Computed minimum optical phonon frequency, Poisson's ratio, basal-plane product of resistivity and mean free path and lattice parameter a of crystals of the NiAs type

For 6 crystals of the NiAs type, the minimum optical phonon frequency, Poisson's ratio, basal-plane product of resistivity and mean free path and lattice parameter a were computed with VASP 6.6.1 using PBE. The values are collected in the table below.

| crystal | min. optical phonon at Γ (cm⁻¹) | Poisson's ratio | basal-plane product of resistivity and mean free path (×10⁻¹⁶ Ω m²) | a (Å) |
|---|---|---|---|---|
| AuHg | 62.1 | 0.42 | 14.434 | 4.4908 |
| PtBi | 66.8 | 0.37 | 9.089 | 4.4294 |
| PtPb | 67.3 | 0.35 | 9.186 | 4.3793 |
| TaN | 112.2 | 0.24 | 36.995 | 2.9693 |
| NbCu | 132.8 | 0.41 | 22.607 | 4.0367 |
| NbN | 166.9 | 0.25 | 25.590 | 2.9822 |

Where the basal-plane product of resistivity and mean free path is larger, the lattice parameter a is usually smaller. Counter to this trend, the basal-plane product of resistivity and mean free path of AuHg (14.434 ×10⁻¹⁶ Ω m²) is larger than that of PtBi (9.089 ×10⁻¹⁶ Ω m²), and yet the lattice parameter a of AuHg (4.4908 Å) is larger than that of PtBi (4.4294 Å).